**Calculated lattice thermal conductivity at 300 K and lattice parameter c for crystals of space group P4_2/mnm**

Here are lattice thermal conductivity at 300 K and lattice parameter c for 8 crystals of space group P4_2/mnm. Every value was calculated with r2SCAN, using VASP.

```
crystal  lattice thermal conductivity at 300 K (W/(m K))  c (Å)
MgTe                                                   6  4.637
MgSe                                                  10  4.265
AlSb                                                  20  4.386
MgS                                                   20  4.059
AlAs                                                  34  4.033
AlP                                                   54  3.893
MgO                                                   81  3.263
AlN                                                  247  3.098
```

There is a tendency for lattice thermal conductivity at 300 K and lattice parameter c to move in opposite directions: where the lattice thermal conductivity at 300 K is higher, the lattice parameter c is usually smaller. Not every crystal follows the trend. For AlSb the lattice thermal conductivity at 300 K is 20 W/(m K), higher than the 10 W/(m K) of MgSe, and still its lattice parameter c (4.386 Å) is larger than that of MgSe (4.265 Å). The highest lattice thermal conductivity at 300 K in the table belongs to AlN at 247 W/(m K), and the lowest to MgTe at 6 W/(m K).